## Minimum direct gap and ionisation energy of films with (11-20) faces that contain phosphorus

Listed are 14 films with (11-20) faces that contain phosphorus with their minimum direct gap and ionisation energy, as calculated with PBE+D3(BJ) in GPAW. Structures had previously been relaxed with PBEsol.

| crystal | crystal structure | film | minimum direct gap (eV) | ionisation energy (eV) |
|---|---|---|---|---|
| GaAlP2(11-20) | P3m1 | 3.8 Å | 2.238 | 5.742 |
| AlInP2(11-20) | R3m | 4.0 Å | 2.193 | 5.620 |
| AlGa2P2N(11-20) | P3m1 | 7.3 Å | 1.428 | 5.540 |
| AlGaInP3(11-20) | P3m1 | 7.9 Å | 1.587 | 5.482 |
| Ga2PN(11-20) | P3m1 | 3.5 Å | 2.316 | 5.377 |
| Al2GaAs2P(11-20) | P3m1 | 5.9 Å | 0.455 | 5.345 |
| GaInP2(11-20) | R3m | 8.0 Å | 1.718 | 5.258 |
| AlGa2As2P(11-20) | P3m1 | 7.9 Å | 1.459 | 5.215 |
| AlInAsP(11-20) | R3m | 8.1 Å | 1.644 | 5.213 |
| AlGaSbP(11-20) | P3m1 | 8.2 Å | 1.297 | 5.052 |
| GaTlAsP(11-20) | R3m | 6.2 Å | 0.545 | 5.028 |
| In3As2P(11-20) | P3m1 | 6.4 Å | 0.806 | 4.911 |
| Ga3SbAsP(11-20) | P3m1 | 6.1 Å | 0.358 | 4.896 |
| InBP2(11-20) | R3m | 5.4 Å | 0.445 | 4.244 |

GaAlP2(11-20) has the highest ionisation energy in the table, at 5.742 eV, and InBP2(11-20) the lowest, at 4.244 eV. In most cases the ionisation energy is higher where the minimum direct gap is larger. Although the minimum direct gap of GaInP2(11-20) is larger than that of AlGa2P2N(11-20) (1.718 eV against 1.428 eV), its ionisation energy is lower (5.258 eV against 5.540 eV). AlInAsP(11-20) and Al2GaAs2P(11-20) also depart from the tendency: AlInAsP(11-20) has the larger minimum direct gap (1.644 eV against 0.455 eV), yet its ionisation energy is lower (5.213 eV against 5.345 eV).